**Computed values of volume per atom, minimum direct gap and density in crystals that contain arsenic**

The workflow computed volume per atom, minimum direct gap and density for 10 crystals that contain arsenic. It used r2SCAN+D3(BJ) as the method and VASP as the program. The results are collected in the following table. The column for mean atomic mass does not come from the calculations. It is derived from the formula of each crystal.

| crystal | volume per atom (Å³) | minimum direct gap (eV) | density (g/cm³) | mean atomic mass (u) |
|---|---|---|---|---|
| AlB3As4 (Pmm2) | 20.19 | 0.5 | 3.692 | 45 |
| ScAsTeSe2 (R3m) | 24.78 | 0.5 | 5.433 | 81 |
| Cu3As (ReO3 type) | 22.88 | 0.9 | 4.817 | 66 |
| AlSbAs2 (Pmn2_1) | 27.65 | 1.1 | 4.482 | 75 |
| GaB3As2N2 (Imm2) | 15.51 | 1.4 | 3.748 | 35 |
| Al2GaAs3 (P3m1) | 22.52 | 1.7 | 4.282 | 58 |
| Ga3AsP2 (P3m1) | 20.76 | 1.8 | 4.612 | 58 |
| LiBeAs (P4/nmm) | 14.00 | 1.8 | 3.592 | 30 |
| Al4GaAs3P2 (I-4m2) | 21.56 | 1.9 | 3.576 | 46 |
| AsS (P2_1/c) | 24.92 | 2.0 | 3.565 | 53 |

In this table, a higher density tends to go with a smaller minimum direct gap. The tendency has exceptions. Ga3AsP2 and AlB3As4 are an example of an exception. Although the density of Ga3AsP2 is higher, at 4.612 g/cm³ against 3.692 g/cm³, its minimum direct gap is larger, at 1.8 eV against 0.5 eV.